# Computed maximum shift of a host atom and defect formation energy, point defects in crystals that contain silicon

Given: the maximum shift of a host atom and defect formation energy of 10 point defects in crystals that contain silicon, as calculated with PET-OMat-S in UPET.

| crystal | crystal structure | defect | max. shift of a host atom (Å) | defect formation energy (eV) |
|---|---|---|---|---|
| Si7SnC8 | Pm | Si vacancy (site 1 of 7), cell of 31 atoms | 0.20 | 7.028 |
| BaSi2 | P4_332 | Si interstitial, cell of 25 atoms | 1.23 | 1.887 |
| Si5Ge2C3 | R3m | C-on-Si antisite (site 5 of 5), cell of 30 atoms | 0.24 | 4.192 |
| Si2GeC | P3m1 | Ge vacancy (site 1 of 2), cell of 31 atoms | 1.85 | -1.605 |
| Si4Ge3Sn | P3m1 | Ge-on-Si antisite (next to 4 Ge), cell of 32 atoms | 0.04 | -0.084 |
| SiO2 | Ima2 | O vacancy (site 3 of 3), cell of 35 atoms | 0.35 | 1.036 |
| HgRu2Si | P4/mmm | Ru vacancy, cell of 31 atoms | 0.29 | 0.455 |
| YRu2Si2 | I4/mmm | Ru-on-Y antisite, cell of 25 atoms | 0.10 | 4.490 |
| YAlRu3Si | P-6m2 | Ru-on-Al antisite, cell of 36 atoms | 0.06 | 1.746 |
| Si3Ge7 | Imm2 | Si vacancy (next to 2 Ge and 2 Si), cell of 29 atoms | 0.49 | 2.846 |

Here the defect formation energy does not follow the maximum shift of a host atom in any clear pattern.

Neutral defects only, with energies for exchange of atoms with the pure elements.